Below are band gaps of 16 crystals that contain gallium, calculated with r2SCAN0 using VASP 6.6.1. Geometries come from a prior relaxation with r2SCAN. The column of mean atomic mass is taken from the formulas alone.

| crystal | band gap (eV) | mean atomic mass (u) |
|---|---|---|
| VGaO4 (Cmcm) | 5.772 | 30.78 |
| CsRbGa2S4 (C2) | 5.224 | 60.76 |
| V2GaInO8 (P-1) | 4.333 | 34.53 |
| InGaZnO4 (R3m) | 4.017 | 44.85 |
| AlGa2P3 (P3m1) | 3.090 | 43.23 |
| Al3GaC3 (Pm) | 2.978 | 26.67 |
| AlGa2As3 (I-4m2) | 2.557 | 65.20 |
| Ga3As2N (Cmc2_1) | 2.461 | 62.17 |
| Al3Ga5C6 (Pm) | 2.394 | 35.83 |
| GaBPN (Pmc2_1) | 2.242 | 31.38 |
| AlGa7C6 (Pm) | 2.154 | 41.94 |
| Ga2CuAgTe3Se (P1) | 2.087 | 96.58 |
| Ga5InAs6 (P3m1) | 1.780 | 76.08 |
| AlGaInSb3 (P3m1) | 1.360 | 96.13 |
| Ga2CuAgTe3Se (Pc) | 1.188 | 96.58 |
| Ga5Sb2As2P (R3m) | 1.045 | 77.30 |

- Crystals with a larger band gap mostly have a lower mean atomic mass.
- Compare CsRbGa2S4 with GaBPN. CsRbGa2S4 has the larger band gap, 5.224 eV against 2.242 eV, and still its mean atomic mass of 60.76 u is higher than the 31.38 u of GaBPN.
- Split by whether they contain oxygen, the crystals differ in mean band gap: 4.707 eV for those 3, 2.351 eV for the others.

These results say nothing about whether every crystal here can be made. Some are known only on paper.